**Films with (010) faces and their mean nearest-neighbour distance and minimum direct gap**

The table lists 16 films with (010) faces. For each, it gives the mean nearest-neighbour distance and minimum direct gap. All values were calculated with PBE in GPAW 26.7.0.

| crystal | crystal structure | film | mean nearest-neighbour distance (Å) | minimum direct gap (eV) |
|---|---|---|---|---|
| TiO2(010) | Pnma | 5.7 Å | 1.822 | 3.5 |
| Cd2SnO4(010) | Pbam | 5.1 Å | 2.106 | 0.9 |
| Al3BP4(010) | Cm | 7.4 Å | 2.156 | 1.6 |
| Ga2S3(010) | Cc | 9.8 Å | 2.266 | 1.8 |
| Ag2GeS3(010) | Cmc2_1 | 10.6 Å | 2.314 | 0.9 |
| Zn4SeS3(010) | Cm | 7.8 Å | 2.315 | 2.3 |
| GaInS3(010) | Cm | 7.6 Å | 2.340 | 1.7 |
| BeCd2Se2S(010) | Imm2 | 18.4 Å | 2.350 | 1.2 |
| HfTiS4(010) | Pc | 6.2 Å | 2.360 | 1.3 |
| InCuSeS(010) | Cc | 8.1 Å | 2.364 | 0.7 |
| AlAgSeS(010) | Cc | 8.3 Å | 2.372 | 1.9 |
| Ga2Te3(010) | Cc | 6.4 Å | 2.600 | 0.9 |
| KCdCl3(010) | Pnma | 6.1 Å | 2.625 | 3.6 |
| BaGa2As2(010) | P2_1/c | 20.2 Å | 2.660 | 0.7 |
| BiSeI(010) | Pnma | 4.2 Å | 2.750 | 2.1 |
| CsPbBr3(010) | Pnma | 7.0 Å | 3.030 | 3.1 |

CsPbBr3(010) has the largest mean nearest-neighbour distance in the table, at 3.030 Å. TiO2(010) has the smallest, at 1.822 Å. The mean nearest-neighbour distance and the minimum direct gap show no clear relation in this table. KCdCl3(010) and BaGa2As2(010) have nearly the same mean nearest-neighbour distance: 2.625 Å and 2.660 Å. Their minimum direct gap differs clearly: 3.6 eV and 0.7 eV.